For each of 10 aluminium-doped crystals that contain boron, density of states near the Fermi level and change in volume per atom are given. These were obtained with r2SCAN, run in the unnamed code.

| crystal | crystal structure | defect | DOS within 0.4 eV of the Fermi level (states/eV per atom) | change in volume (%) |
|---|---|---|---|---|
| Co2B | I4/mcm | Al-doped, cell of 24 atoms | 0.682 | 4.62 |
| Fe2B | I4/mcm | Al-doped, cell of 24 atoms | 0.473 | 5.04 |
| VB2 | P6/mmm | Al-doped, cell of 24 atoms | 0.384 | 5.64 |
| W2B | I4/mcm | Al-doped, cell of 24 atoms | 0.512 | 2.92 |
| FeCoNi2B4 | Pm | Al-doped, cell of 32 atoms | 0.402 | 1.70 |
| YB6 | Pm-3m | Al-doped, cell of 28 atoms | 0.132 | 6.81 |
| Fe5SiB2 | I4/mcm | Al-doped, cell of 32 atoms | 0.536 | 3.23 |
| NbB | Cmcm | Al-doped, cell of 28 atoms | 0.238 | 3.16 |
| WB2 | P6_3/mmc | Al-doped, cell of 48 atoms | 0.262 | 2.57 |
| ZrB2 | P6/mmm | Al-doped, cell of 24 atoms | 0.106 | 4.62 |

The change in volume per atom ranges from 1.70 % for Al-doped FeCoNi2B4 to 6.81 % for Al-doped YB6. No consistent trend links the change in volume per atom to the density of states near the Fermi level across these crystals.